**Calculated volume per atom, density and lattice parameter c of crystals of space group Imm2 that contain arsenic**

Below are 9 crystals of space group Imm2 that contain arsenic. Their volume per atom, density and lattice parameter c come from optB88-vdW calculations run in SIESTA. Unlike the other columns, the mean atomic mass comes from the formula, not from the calculations.

| crystal | volume per atom (Å³) | density (g/cm³) | c (Å) | mean atomic mass (u) |
|---|---|---|---|---|
| La2GaPt2As | 23.5 | 9.572 | 15.8985 | 135.44 |
| TaNbAs2 | 18.0 | 9.797 | 11.8563 | 105.92 |
| La2GaPd2As | 23.5 | 7.479 | 15.9796 | 105.88 |
| La2GaCo2As | 21.0 | 7.112 | 14.1941 | 90.06 |
| La2GaNi2As | 21.2 | 7.032 | 14.7785 | 89.98 |
| AlGa2Sb2As | 28.2 | 4.759 | 18.1851 | 80.81 |
| TiSnAs2Se2 | 23.3 | 5.630 | 13.6383 | 79.06 |
| Nb2AsP | 17.1 | 7.063 | 11.6730 | 72.93 |
| TiSnAs2S2 | 21.2 | 4.970 | 13.8226 | 63.42 |

The lattice parameter c is largest for AlGa2Sb2As (18.1851 Å) and smallest for Nb2AsP (11.6730 Å). In most cases a crystal whose volume per atom is larger than another's also has a lattice parameter c that is larger. TiSnAs2Se2 and La2GaCo2As go the other way. Although the volume per atom of TiSnAs2Se2 is larger (23.3 Å³ versus 21.0 Å³), its lattice parameter c of 13.6383 Å is smaller than the 14.1941 Å found for La2GaCo2As. For La2GaNi2As 14.7785 Å, La2GaPd2As 15.9796 Å, La2GaPt2As 15.8985 Å, where one element moves down its group, the lattice parameter c does not follow a single direction.